### Density, mean nearest-neighbour distance and formation energy of crystals of four elements

For 12 crystals of four elements, the density, mean nearest-neighbour distance and formation energy were calculated with PBE in VASP and are given in the table. Mean atomic masses are taken from the chemical formula and are not results of the calculations.

| crystal | structure | mean atomic mass (u) | density (g/cm³) | mean nearest-neighbour distance (Å) | formation energy (eV/atom) |
|---|---|---|---|---|---|
| AlGaTl4Sb6 | Pm | 137 | 6.348 | 2.8015 | 0.06 |
| Tl2CdSe2O6 | R-3m | 70 | 6.507 | 2.0207 | −0.93 |
| SiGeSn2O8 | Immm | 39 | 6.040 | 1.8805 | −1.79 |
| CsPH2O4 | P2_1 | 29 | 3.078 | 1.4757 | −1.86 |
| MgZn4CdO6 | R3 | 41 | 5.241 | 2.0113 | −1.56 |
| Ba3HfSn2O9 | P-3m1 | 65 | 7.357 | 2.2594 | −2.62 |
| Zn2CdSnO4 | Amm2 | 53 | 5.535 | 2.0690 | −1.15 |
| CuPb4Se4S4 | R3m | 103 | 6.177 | 2.5938 | −0.08 |
| KAs4BrO6 | P6/mmm | 43 | 3.707 | 2.1003 | −1.34 |
| TaVSnC | Pmm2 | 91 | 8.611 | 2.1862 | 0.74 |
| TiNbSn2O6 | P4/mmm | 47 | 6.101 | 2.1401 | −2.09 |
| ScNbSn2O6 | P4/mmm | 47 | 5.768 | 2.1486 | −2.18 |

Where the mean atomic mass is higher, the density is usually higher too. This does not hold for CuPb4Se4S4 and Ba3HfSn2O9. The mean atomic mass of CuPb4Se4S4 is higher, 103 u against 65 u, while its density is lower, 6.177 g/cm³ against 7.357 g/cm³. A volume per atom of 27.639 Å³ is found for CuPb4Se4S4, compared with 14.624 Å³ for Ba3HfSn2O9. This difference outweighs the higher mean atomic mass of CuPb4Se4S4, and so CuPb4Se4S4 is the less dense of the two. A mean density of 5.482 g/cm³ is found for the 9 crystals that contain oxygen, compared with 7.045 g/cm³ for the rest.

No statement on whether these crystals can be made is implied by the calculations. Some of them have not been made and exist only on paper.